Point defects in crystals that contain oxygen: calculated maximum atomic spin moment and maximum gap near the Fermi level

Calculated values of the maximum atomic spin moment and maximum gap near the Fermi level for 8 point defects in crystals that contain oxygen are summarized below. The calculations used RPBE as implemented in VASP. The geometries were taken from a preceding relaxation with PBEsol.

| crystal | crystal structure | defect | max. spin moment of an atom (μB) | max. gap near the Fermi level (eV) |
|---|---|---|---|---|
| TaNbO5 | Pmc2_1 | Ta vacancy, cell of 27 atoms | 1.154 | 1.9 |
| NaAlSi2O6 | C2/c | Si vacancy, cell of 39 atoms | 0.966 | 4.2 |
| Ta3NbO10 | Amm2 | Ta vacancy (site 1 of 3), cell of 27 atoms | 0.957 | 1.3 |
| ScAlO3 | R3 | Ti-doped, cell of 40 atoms | 0.758 | 3.8 |
| SnSiO4 | P2 | 8.33% N | 0.504 | 1.6 |
| Al3InO6 | R3 | In vacancy, cell of 39 atoms | 0.423 | 3.8 |
| GeO2 | P4_12_12 | F-doped, cell of 24 atoms | 0.341 | 1.9 |
| Sc2O3 | Ia-3 | Sc interstitial, cell of 41 atoms | 0.252 | 3.4 |

No systematic connection between the maximum atomic spin moment and the maximum gap near the Fermi level is apparent in these results. With almost equal maximum atomic spin moments (0.966 μB for the Si vacancy in NaAlSi2O6, 0.957 μB for the Ta vacancy in Ta3NbO10), the two crystals still differ distinctly in maximum gap near the Fermi level: 4.2 eV against 1.3 eV. The values of the maximum atomic spin moment span a range between the Sc interstitial in Sc2O3, at 0.252 μB, and the Ta vacancy in TaNbO5, at 1.154 μB.